Density of states near the Fermi level and net spin moment per atom calculated for films with (110) faces

The table below gives the density of states near the Fermi level and net spin moment per atom of 6 films with (110) faces. All values were obtained from revPBE calculations carried out in GPAW. The structures were not relaxed in this step but had already been optimised with PBEsol.

<table>
<tr><th>crystal</th><th>crystal structure</th><th>film</th><th>DOS within 0.2 eV of the Fermi level (states/eV per atom)</th><th>net moment per atom (μB)</th></tr>
<tr><td>Mn2Fe3Rh5(110)</td><td>–</td><td>10 Å, Mn at the surface</td><td>0.945</td><td>2.18</td></tr>
<tr><td>FeRh(110)</td><td>–</td><td>10 Å, Fe at the surface</td><td>0.847</td><td>2.11</td></tr>
<tr><td>MnRh(110)</td><td>–</td><td>8 Å, Mn at the surface</td><td>1.019</td><td>2.01</td></tr>
<tr><td>MnFeRh2(110)</td><td>–</td><td>8 Å, Fe at the surface</td><td>1.032</td><td>1.96</td></tr>
<tr><td>CoPt(110)</td><td>P4/mmm</td><td>5.6 Å</td><td>1.518</td><td>1.24</td></tr>
<tr><td>MnRh2Re(110)</td><td>–</td><td>8 Å, Re at the surface</td><td>1.187</td><td>0.72</td></tr>
</table>

Of the crystals considered, CoPt(110) has the highest density of states near the Fermi level, at 1.518 states/eV per atom, whereas FeRh(110), at 0.847 states/eV per atom, has the lowest. A larger net spin moment per atom is, on the whole, accompanied by a lower density of states near the Fermi level. This tendency is not without exceptions. Mn2Fe3Rh5(110) has a larger net spin moment per atom than FeRh(110) (2.18 μB against 2.11 μB), yet its density of states near the Fermi level is higher (0.945 states/eV per atom against 0.847 states/eV per atom). Averaged over the 3 crystals that contain iron, the density of states near the Fermi level is 0.941 states/eV per atom. For the other crystals the mean is 1.241 states/eV per atom.